Calculated values of the density and volume per atom are given below for 8 crystals of space group P2_13. They were obtained with PET-OMat-S, using UPET. The column of mean atomic masses is derived from the formulae and does not depend on the calculations.

| crystal | mean atomic mass (u) | density (g/cm³) | volume per atom (Å³) |
|---|---|---|---|
| FePb | 131.5 | 11.20 | 19.50 |
| RuTeSe | 102.5 | 8.43 | 20.21 |
| NiSbS | 70.8 | 6.71 | 17.53 |
| NiAsSe | 70.9 | 6.98 | 16.85 |
| AlRu | 64.0 | 7.55 | 14.08 |
| RuGe | 86.8 | 9.86 | 14.62 |
| MnGe | 63.8 | 7.76 | 13.65 |
| PtSnSe | 130.9 | 10.12 | 21.49 |

The largest volume per atom in the table is found for PtSnSe (21.49 Å³), and the smallest volume per atom for MnGe (13.65 Å³). Crystals with a higher mean atomic mass tend to have a larger volume per atom as well. The tendency does not hold for RuGe and NiSbS. Here RuGe has the higher mean atomic mass (86.8 u, against 70.8 u for NiSbS), but its volume per atom, 14.62 Å³, is smaller than the 17.53 Å³ found for NiSbS. When the 3 crystals that contain selenium are taken separately, their volumes per atom average 19.52 Å³. The other crystals average 15.88 Å³.